**Point defects in crystals that contain indium and their maximum gap near the Fermi level, distance to the site's neighbours and change in volume per atom**

This table holds the maximum gap near the Fermi level, distance to the site's neighbours and change in volume per atom of 11 point defects in crystals that contain indium. The numbers come from PBE calculations run in VASP.

| crystal | crystal structure | defect | max. gap near the Fermi level (eV) | mean distance to neighbours (Å) | change in volume (%) |
|---|---|---|---|---|---|
| InAlSb2 | R3m | Ge-doped, cell of 28 atoms | 0.237 | 2.566 | −1.74 |
| Al5In2P7 | R3m | Ge-doped, cell of 42 atoms | 0.770 | 2.474 | 0.44 |
| Sc3InN4 | C2/m | Sn-doped, cell of 32 atoms | 0.824 | 2.258 | −0.42 |
| Al2InN3 | Cmc2_1 | Cd-doped, cell of 24 atoms | 1.294 | 2.230 | 0.31 |
| ScGa2InO6 | R3 | 25% Sn | 1.861 | 2.216 | 4.67 |
| Ga2InN3 | R3 | Cd-doped, cell of 24 atoms | 0.609 | 2.215 | 0.27 |
| ScInN2 | R-3m | Ti-doped, cell of 32 atoms | 1.054 | 2.213 | −1.44 |
| InGaZnO4 | R3m | Cd-doped, cell of 49 atoms | 0.999 | 2.203 | 1.30 |
| LiInO2 | I4_1/amd | 12.5% Zn | 1.375 | 2.159 | 2.07 |
| Al2Ga3InN6 | P3m1 | 4.17% C | 0.498 | 2.071 | 0.25 |
| Al3Ga2InN6 | Cm | 16.7% Ge | 1.668 | 1.945 | 1.99 |

Crystals with a larger change in volume per atom tend to have a larger maximum gap near the Fermi level as well. Compare Ge-doped Al5In2P7 (change in volume per atom 0.44 %, maximum gap near the Fermi level 0.770 eV) with Ti-doped ScInN2 (change in volume per atom −1.44 %, maximum gap near the Fermi level 1.054 eV). Ge-doped Al5In2P7 has the larger change in volume per atom, yet the smaller maximum gap near the Fermi level. ScGa2InO6 with 25% Sn has the largest change in volume per atom in the table, with 4.67 %. Ge-doped InAlSb2 has the smallest change in volume per atom, with −1.74 %.